### Minimum direct gaps across crystals that contain nitrogen

Computed with HSE06@PBE (GPAW 26.7.0): minimum direct gaps for 10 crystals that contain nitrogen. Relaxation was done separately, with PBEsol. The mean atomic mass column is taken from the formula, not calculated.

| crystal | structure | minimum direct gap (eV) | mean atomic mass (u) |
|---|---|---|---|
| Hf3Sn3N8 | Imm2 | 2.2 | 71.69 |
| LaCN2Cl | P2_1/m | 5.8 | 42.88 |
| GaAlN2 | Pmn2_1 | 4.3 | 31.18 |
| YGaInN3 | C2/m | 1.9 | 52.58 |
| CaCN2 | I-42d | 4.8 | 20.03 |
| Ag4BN2Cl | P4/mmm | 1.2 | 63.22 |
| AlBN2 | R3m | 5.4 | 16.45 |
| Si3N4 | P6_3/m | 6.0 | 20.04 |
| Al4InBN6 | P3m1 | 2.3 | 26.47 |
| Mg6SbPN2 | P4/mmm | 2.0 | 32.66 |

- A larger minimum direct gap usually goes with a lower mean atomic mass.
- LaCN2Cl breaks the pattern relative to Al4InBN6, with a larger minimum direct gap (5.8 eV vs 2.3 eV) but a higher mean atomic mass (42.88 u vs 26.47 u).
- Hf3Sn3N8 is likewise an exception. Compared with YGaInN3, it has the larger minimum direct gap (2.2 eV against 1.9 eV), while its mean atomic mass (71.69 u) is higher than that of YGaInN3 (52.58 u).
- At 6.0 eV, the minimum direct gap of Si3N4 is the largest here. The minimum direct gap of Ag4BN2Cl, 1.2 eV, is the smallest.